This entry recorded the electron affinity and mean nearest-neighbour distance of 13 films with (110) faces. All values were calculated at the r2SCAN+rVV10 level with the unnamed plane-wave code.

| crystal | crystal structure | film | electron affinity (eV) | mean nearest-neighbour distance (Å) |
|---|---|---|---|---|
| PbS(110) | rock salt | 18.8 Å | 4.040 | 2.85 |
| PbSe(110) | rock salt | 8.8 Å | 3.426 | 2.85 |
| HgZnTe2(110) | I-42d | 6.7 Å | 3.736 | 2.64 |
| LaNiBi(110) | half-Heusler | 4.7 Å | 2.623 | 2.49 |
| TiNiGe(110) | half-Heusler | 7.9 Å | 4.123 | 2.36 |
| GaP(110) | zinc blende | 15.6 Å | 4.221 | 2.34 |
| YScInN3(110) | I4mm | 4.7 Å | 2.732 | 2.22 |
| ScN(110) | zinc blende | 5.1 Å | 2.197 | 2.03 |
| HfO2(110) | P4_2/mnm | 13.8 Å | 3.451 | 2.01 |
| Cs2SiF6(110) | Fm-3m | 12.5 Å | 0.770 | 2.00 |
| MgSiO3(110) | Cmcm | 10.3 Å | 2.180 | 1.80 |
| SiGeO4(110) | I4_1md | 6.5 Å | 5.089 | 1.75 |
| Co2As2O7(110) | C2/m | 5.0 Å | 4.963 | 1.74 |

In these data, the mean nearest-neighbour distance did not follow the electron affinity in any recognisable way. Although the electron affinity of PbSe(110) (3.426 eV) was close to that of HfO2(110) (3.451 eV), the mean nearest-neighbour distance differed markedly between them, 2.85 Å against 2.01 Å. Of the crystals listed, SiGeO4(110) had the largest electron affinity, 5.089 eV, and Cs2SiF6(110) had the smallest electron affinity, 0.770 eV.